The following table summarises the ionisation energy, electron affinity and band gap of 7 sheets that contain hafnium, each calculated with PBE+D3(BJ) as implemented in VASP 6.6.1.

```
crystal,form,ionisation energy (eV),electron affinity (eV),band gap (eV)
HfO2,2 layers,7.867,3.111,4.8
HfIN,2 layers,4.956,4.005,1.0
HfSeS,"turned 180°, S over S",5.690,5.041,0.6
Hf3Se5S,2 layers,5.535,5.047,0.5
HfS2,"parallel, S over Hf",6.308,5.259,1.0
ZrHf2S6,2 layers,6.333,5.266,1.1
Hf3TiS8,3 layers,6.174,5.581,0.6
```

Looking down the table, one sees that the band gap mostly follows the ionisation energy: crystals with a higher ionisation energy usually have a larger band gap. HfSeS is an exception to this trend: its ionisation energy is higher than that of HfIN (5.690 eV against 4.956 eV), yet its band gap is smaller (0.6 eV against 1.0 eV). Of all entries, HfO2 shows the largest band gap, at 4.8 eV, while Hf3Se5S shows the smallest band gap, at 0.5 eV.